# Fermi velocity, density of states near the Fermi level and maximum atomic spin moment of crystals that contain iron

What follows are calculated Fermi velocity, density of states near the Fermi level and maximum atomic spin moment for 10 crystals that contain iron. I did the calculations in VASP 6.6.1 at the r2SCAN+rVV10 level. The crystal structures I started from were relaxed with rev-vdW-DF2. The column with the mean atomic mass is taken from the formula, not from the calculations.

```
crystal   structure  mean Fermi velocity (×10⁵ m/s)  mean atomic mass (u)  DOS within 0.2 eV of the Fermi level (states/eV per atom)  max. spin moment of an atom (μB)
FeCl2          R-3m                             1.7                  42.2                                                      0.697                             3.608
FeCl2     CdI2 type                             1.7                  42.2                                                      0.696                             3.608
FeCl2         P-3m1                             1.7                  42.2                                                      0.698                             3.608
FeBr2         P-3m1                             1.6                  71.9                                                      0.813                             3.577
FeBr2     CdI2 type                             1.6                  71.9                                                      0.812                             3.577
FeI2          P-3m1                             1.4                 103.2                                                      0.887                             3.505
Fe2AsI          R3m                             2.3                  78.4                                                      0.423                             2.931
MnFeTeSe       Pmm2                             3.5                  79.3                                                      0.546                             2.866
FeTe         P4/nmm                             4.0                  91.7                                                      0.572                             2.585
Fe2TeSe        P4mm                             3.6                  79.6                                                      0.634                             2.530
```

As far as I can see, maximum atomic spin moment tends to drop as mean atomic mass rises in this set. One case that goes against this is FeI2 and MnFeTeSe: FeI2 has the higher mean atomic mass of the two (103.2 u against 79.3 u), yet its maximum atomic spin moment of 3.505 μB is larger than the 2.866 μB of MnFeTeSe. In FeCl2 (P-3m1) 3.608 μB, FeBr2 (P-3m1) 3.577 μB, FeI2 3.505 μB, each step down the group gives a smaller value of maximum atomic spin moment.